Listed below are the calculated maximum gap near the Fermi level and maximum atomic spin moment of 18 point defects in crystals that contain magnesium. The calculations were done with PBEsol in VASP.

| crystal | crystal structure | defect | max. gap near the Fermi level (eV) | max. spin moment of an atom (μB) |
|---|---|---|---|---|
| MgAlGaO4 | Imma | Ga vacancy, cell of 27 atoms | 3.5 | 0.4 |
| Mg3B2O6 | Pnnm | H interstitial, cell of 45 atoms | 3.0 | 0.2 |
| MgSnO3 | R-3 | Mg-on-Sn antisite, cell of 40 atoms | 2.6 | 0.2 |
| Li6MgCl8 | Fm-3m | Co-doped, cell of 30 atoms | 2.6 | 1.8 |
| Mg3Al2N4 | C2/c | Al vacancy, cell of 35 atoms | 2.6 | 0.3 |
| Mg3MoN4 | Pmn2_1 | Ag-doped, cell of 32 atoms | 2.3 | 0.2 |
| MgCrO4 | Cmcm | 25% Nb | 2.2 | 0.2 |
| BaLi2MgAsPO8 | P3 | 16.7% Hg | 2.2 | 0.4 |
| Mg6ZnO7 | C2/m | Sb-doped, cell of 42 atoms | 1.9 | 0.2 |
| Mg2Zn3O5 | Imm2 | Zn vacancy (site 1 of 2), cell of 29 atoms | 1.8 | 0.3 |
| Mg2PN3 | Cmc2_1 | Mn-doped, cell of 48 atoms | 1.7 | 4.2 |
| MgSnP2S6 | – | Si-doped, sheet, cell of 30 atoms | 1.6 | 0.1 |
| CaMgS2 | R-3m | Ga-doped, cell of 28 atoms | 1.5 | 0.3 |
| Mg2AlAgTe4 | I-42m | Sb-doped, cell of 40 atoms | 1.3 | 0.2 |
| MgZn2Te3 | P3m1 | Zn vacancy (site 4 of 4), cell of 35 atoms | 1.0 | 0.0 |
| MgCr2O4 | I4_1/amd | O vacancy, cell of 27 atoms | 0.8 | 2.8 |
| MgNiO2 | R-3m | O interstitial, cell of 29 atoms | 0.6 | 1.5 |
| SrMg2N2 | P4mm | 25% Cu | 0.3 | 0.3 |

Of all entries, the Ga vacancy in MgAlGaO4 shows the largest maximum gap near the Fermi level, at 3.5 eV, while SrMg2N2 with 25% Cu shows the smallest maximum gap near the Fermi level, at 0.3 eV. For these crystals, the maximum gap near the Fermi level and the maximum atomic spin moment appear to vary independently of each other.